Crystals that contain carbon compared by density and mean nearest-neighbour distance

For 9 crystals that contain carbon, we calculated density and mean nearest-neighbour distance with MS-PBEl, using VASP. The results are given in the following table.

| crystal | structure | density (g/cm³) | mean nearest-neighbour distance (Å) |
|---|---|---|---|
| Nb2GaC | R-3m | 7.629 | 2.344 |
| V3WSi2C2 | P3m1 | 7.410 | 2.177 |
| Ni6Cu2C | Fm-3m | 8.820 | 2.009 |
| Zn2Ni6C | Fm-3m | 8.664 | 2.019 |
| V2GaC | R-3m | 6.385 | 2.191 |
| V6CN2 | P-31m | 6.019 | 1.994 |
| Si3C | R3m | 2.693 | 2.030 |
| TaNbSi2C4 | P3m1 | 6.363 | 1.965 |
| Nb6CN2 | P-31m | 8.113 | 2.165 |

The highest density in the table belongs to Ni6Cu2C, at 8.820 g/cm³, and the lowest to Si3C, at 2.693 g/cm³. No clear connection between the density and the mean nearest-neighbour distance can be seen in these data.